The following table collects the calculated band gaps of 13 crystals that contain sulfur. The calculations were carried out in VASP 6.6.1 at the SCAN level. The structures used here are those obtained earlier by relaxation with HSE06. The mean atomic mass given in the table is not a result of the calculations but follows directly from the chemical formula.

```
crystal             mean atomic mass (u)  band gap (eV)
Cu2HgGeS4 (I-42m)                     66            0.3
Pt2SeS (P4_2)                        125            0.3
Pt4Se3S (P-1)                        131            0.3
Pt8SeS7 (P1)                         117            0.4
PtS (P4_2/m)                         114            0.4
MgHgS2 (Cm)                           72            1.4
AgGaS2 (I-42d)                        60            1.4
AlGa3Ag4S8 (C2)                       58            1.7
AlGaAg2S4 (P222_1)                    55            1.9
AlGaAg2S4 (I-4)                       55            2.0
Mg6Se5S (C2/m)                        48            2.5
Mg2CdSeS2 (Cmc2_1)                    51            2.9
CaS (P6_3/mmc)                        36            3.2
```

The 4 crystals that contain platinum have a mean band gap of 0.3 eV. For the remaining crystals the mean is 1.9 eV. Crystals with a larger band gap tend to have a lower mean atomic mass. The tendency does not hold for Pt8SeS7 and Cu2HgGeS4. With a band gap of 0.4 eV, Pt8SeS7 exceeds Cu2HgGeS4 (0.3 eV), but the mean atomic mass of Pt8SeS7, 117 u, is higher than that of Cu2HgGeS4, 66 u.